## The band gaps of crystals of three elements, as calculated

Below, the band gaps are listed for 10 crystals of three elements. These values were obtained from calculations with HSE06 in PySCF 2.15.1. The crystal structures had been relaxed with PBEsol before these calculations were made. The mean atomic mass in the table was not calculated but follows from the formula of each crystal.

```
crystal,mean atomic mass (u),band gap (eV)
TiSiO4 (F-43m),23.3,5.651
SrHfO3 (R3m),62.8,5.342
KLaS2 (R-3m),60.5,3.345
HfSnO4 (P-4m2),60.2,3.197
GeSnO3 (Amm2),47.9,2.292
Cd2TeSe (P-4m2),107.8,1.121
In4AsP3 (P-43m),78.4,1.022
AlB3Sb4 (P-43m),68.3,0.437
Cd2AsCl (P3m1),83.8,0.000
In2SbP (R3m),95.6,0.000
```

For the 4 crystals that contain oxygen, the mean band gap is 4.120 eV. For the remaining ones, it is 0.988 eV. A tendency can be seen for the mean atomic mass to be lower where the band gap is larger. Against this tendency, SrHfO3 has a larger band gap than GeSnO3 (5.342 eV against 2.292 eV) and still a higher mean atomic mass (62.8 u against 47.9 u).